**Calculated density of states near the Fermi level and substitution energy: gallium-doped crystals**

What the table holds is the density of states near the Fermi level and substitution energy of 10 gallium-doped crystals, and every value comes from a PBEsol calculation run in VASP.

| crystal | crystal structure | defect | DOS within 0.4 eV of the Fermi level (states/eV per atom) | substitution energy (eV) |
|---|---|---|---|---|
| Sc2Al | P6_3/mmc | Ga-doped, cell of 36 atoms | 1.1 | −0.492 |
| SiGe2Sn | R3m | Ga-doped, cell of 32 atoms | 0.1 | −0.287 |
| YAl3 | P6_3/mmc | Ga-doped, cell of 24 atoms | 0.3 | −0.208 |
| Al5Cd2 | I4/mmm | Ga-doped, cell of 35 atoms | 0.4 | −0.198 |
| GeSn | wurtzite | Ga-doped, cell of 36 atoms | 0.1 | −0.054 |
| Ir5Sn7 | I4mm | Ga-doped, cell of 36 atoms | 0.4 | 0.145 |
| TiTaSi4 | F222 | Ga-doped, cell of 36 atoms | 0.3 | 0.421 |
| Co3NiSi8 | Pm-3m | Ga-doped, cell of 24 atoms | 0.3 | 0.717 |
| PdPtSi2 | Pmc2_1 | Ga-doped, cell of 32 atoms | 0.3 | 2.664 |
| MnB2 | P6/mmm | Ga-doped, cell of 24 atoms | 0.3 | 3.336 |

Here the substitution energy doesn't say much about the density of states near the Fermi level, and the two don't line up in any clear way. If we look down the substitution energy column, Ga-doped MnB2 has the highest substitution energy, 3.336 eV, while Ga-doped Sc2Al has the lowest substitution energy, −0.492 eV. Averaging the substitution energy over the 3 crystals that contain aluminium gives −0.299 eV. Over the others it gives 0.992 eV. So all defects here are neutral, with energies for atoms exchanged with the pure elements.